Computed maximum zone-centre phonon frequency without LO shift and minimum direct gap, crystals of two elements

The table below gives calculated maximum zone-centre phonon frequency without LO shift and minimum direct gap for 8 crystals of two elements, obtained with PBEsol+D3(BJ) as implemented in VASP.

| crystal | structure | max. phonon at Γ, no LO shift (cm⁻¹) | minimum direct gap (eV) |
|---|---|---|---|
| TeO3 | R-3c | 808.08 | 1.5 |
| La2O3 | P-3m1 | 448.39 | 3.9 |
| CaO | rock salt | 292.88 | 3.9 |
| InP | zinc blende | 306.38 | 0.7 |
| GaP | zinc blende | 368.20 | 2.0 |
| AlSb | zinc blende | 322.97 | 1.7 |
| GaSe | P6_3/mmc | 312.55 | 0.9 |
| K2Te | antifluorite | 120.72 | 2.4 |

The mean minimum direct gap is 3.1 eV for the 3 crystals that contain oxygen and 1.5 eV for those that do not. The maximum zone-centre phonon frequency without LO shift of a crystal here gives little indication of its minimum direct gap.